The table lists 8 crystals of space group I422 that contain antimony. For each one it gives the lattice parameter a and formation energy. All values were calculated with PBE in VASP 6.6.1.

```
crystal	a (Å)	formation energy (eV/atom)
Sb2Se8I	9.24	0.047
Ti10Al4NiSb	10.39	-0.278
Hf10CrSb5	11.02	-0.413
Hf10VSb5	11.06	-0.425
Ti10CrSb5	10.51	-0.437
Hf10FeSb5	11.01	-0.449
Nd10MgFeSb4	12.39	-0.543
Zr10CrSb5	11.19	-0.591
```

The lattice parameter a ranges from 9.24 Å for Sb2Se8I up to 12.39 Å for Nd10MgFeSb4. Crystals with a higher formation energy mostly have a smaller lattice parameter a. The rule is not strict, though. Hf10CrSb5 and Ti10CrSb5 go against the trend. The formation energy is -0.413 eV/atom for Hf10CrSb5 and -0.437 eV/atom for Ti10CrSb5. But the lattice parameter a is 11.02 Å for Hf10CrSb5 and 10.51 Å for Ti10CrSb5, so it is larger for Hf10CrSb5. Take the series Ti10CrSb5 10.51 Å, Zr10CrSb5 11.19 Å, Hf10CrSb5 11.02 Å. One element goes down its group, but the lattice parameter a follows no steady direction.